Crystals that contain hydrogen: band gap and formation energy

The table below lists the band gap and formation energy of 8 crystals that contain hydrogen, all calculated with LDA in GPAW.

<table>
<tr><th>crystal</th><th>structure</th><th>band gap (eV)</th><th>formation energy (eV/atom)</th></tr>
<tr><td>Li2H</td><td>CdI2 type</td><td>0.000</td><td>-0.3195</td></tr>
<tr><td>BaPbH4</td><td>P-6m2</td><td>0.000</td><td>-0.1250</td></tr>
<tr><td>Cd2HgH6</td><td>Immm</td><td>0.000</td><td>0.4266</td></tr>
<tr><td>SrPbH4</td><td>P-6m2</td><td>0.000</td><td>-0.1641</td></tr>
<tr><td>Li2PtH4</td><td>I4/mmm</td><td>1.507</td><td>-0.5242</td></tr>
<tr><td>Ag2H</td><td>CdI2 type</td><td>0.000</td><td>0.1050</td></tr>
<tr><td>BaCaH4</td><td>P-6m2</td><td>0.247</td><td>-0.5744</td></tr>
<tr><td>YH3O3</td><td>P6_3/m</td><td>3.861</td><td>-2.2695</td></tr>
</table>

As a rough rule, crystals with a larger band gap here tend to have a lower formation energy, though not in every case. For Li2PtH4 and BaCaH4, the band gap is 1.507 eV and 0.247 eV, and the formation energy is -0.5242 eV/atom and -0.5744 eV/atom. Here the crystal with the larger band gap has the higher formation energy, against the tendency.